Crystals of space group Fm-3m that contain chlorine: calculated formation energy, density, volume per atom and band gap

For 9 crystals of space group Fm-3m that contain chlorine, the formation energy, density, volume per atom and band gap were calculated with r2SCAN using the unnamed plane-wave code, and the results are collected in the table.

```
crystal,formation energy (eV/atom),density (g/cm³),volume per atom (Å³),band gap (eV)
LaCl3,-2.435,4.5,22.5,2.858
Rb2ZrCl6,-2.286,3.0,29.6,4.013
Cs2YCuCl6,-2.130,3.7,28.2,2.881
Na6MnCl8,-2.010,2.3,23.2,3.780
K3MoCl6,-1.808,2.3,30.6,2.447
Cs2InAgCl6,-1.688,4.0,29.1,1.604
Cs2GePbCl6,-1.639,3.8,32.7,1.714
Cs2WCl6,-1.618,4.0,30.5,0.000
K2AgSbCl6,-1.420,2.9,29.7,1.578
```

On the whole, the formation energy was higher where the volume per atom was larger, although the tendency was not strict. The tendency did not hold for Rb2ZrCl6 and Na6MnCl8. Although the volume per atom of Rb2ZrCl6 was larger (29.6 Å³, compared with 23.2 Å³), its formation energy came out lower (-2.286 eV/atom, compared with -2.010 eV/atom).

We did not determine whether every crystal in the list can be made. Some of them exist only on paper, and calculations of this kind do not decide the question.